# Computed minimum direct gaps in crystals with the wurtzite structure

In this table you will find 10 crystals with the wurtzite structure. I computed their minimum direct gaps with PBEsol0, running PySCF. The geometries used here come from an earlier relaxation with PBEsol, which is a different method. The mean atomic mass in the table is not a result of the calculations. It follows directly from the formula.

| crystal | minimum direct gap (eV) | mean atomic mass (u) |
|---|---|---|
| CdTe | 1.90 | 120.0 |
| ZnTe | 2.59 | 96.5 |
| CdSe | 1.93 | 95.7 |
| GaAs | 1.79 | 72.3 |
| AlAs | 3.14 | 51.0 |
| LiBr | 6.57 | 43.4 |
| GaN | 3.69 | 41.9 |
| AlN | 6.34 | 20.5 |
| SiC | 5.76 | 20.0 |
| BN | 10.66 | 12.4 |

Where the minimum direct gap is larger, the mean atomic mass is mostly lower. Compare ZnTe and GaAs. The minimum direct gap is 2.59 eV for ZnTe and 1.79 eV for GaAs, the mean atomic mass 96.5 u and 72.3 u. Here the crystal with the larger minimum direct gap has the higher mean atomic mass, contrary to the trend.